Effective electron mass, mean nearest-neighbour distance and minimum optical phonon frequency for a set of crystals of three elements

The table lists the effective electron mass, mean nearest-neighbour distance and minimum optical phonon frequency of 14 crystals of three elements, calculated with PBE in Quantum ESPRESSO 7.5.

| crystal | electron mass (mₑ) | mean nearest-neighbour distance (Å) | min. optical phonon at Γ (cm⁻¹) |
|---|---|---|---|
| K5AuSb2 (R-3m) | 0.2 | 3.2511 | 34.98 |
| Sr2SeO (R-3m) | 0.5 | 2.8009 | 91.45 |
| CaCd2P2 (P-3m1) | 0.1 | 2.7077 | 74.35 |
| MnCdS2 (P-3m1) | 0.8 | 2.6512 | 61.87 |
| TaCu3S4 (P-43m) | 1.3 | 2.3397 | 82.56 |
| CsMgF3 (cubic perovskite) | 0.4 | 2.3015 | 140.52 |
| ScInN2 (C2/m) | 0.2 | 2.2757 | 118.65 |
| PbZrO3 (cubic perovskite) | 0.3 | 2.2660 | −124.89 |
| Cs2PtC2 (P-3m1) | 0.3 | 2.2500 | 25.53 |
| CaTiO3 (cubic perovskite) | 0.6 | 2.1020 | −149.24 |
| Zr3HfO8 (P2) | 1.4 | 2.0505 | 117.17 |
| NbAlO4 (Cmmm) | 0.9 | 1.9578 | −93.93 |
| SnSiO4 (F-43m) | 0.5 | 1.6713 | −124.48 |
| GaBO3 (R-3c) | 0.5 | 1.5123 | 205.12 |

No clear link between mean nearest-neighbour distance and minimum optical phonon frequency appears in these data. PbZrO3 and Cs2PtC2 nearly match in mean nearest-neighbour distance (2.2660 Å, 2.2500 Å). In minimum optical phonon frequency they clearly do not (−124.89 cm⁻¹, 25.53 cm⁻¹). The minimum optical phonon frequency ranges from −149.24 cm⁻¹ for CaTiO3 to 205.12 cm⁻¹ for GaBO3.

Read each negative value in the table as an imaginary frequency. If one appears, the structure is not stable as given.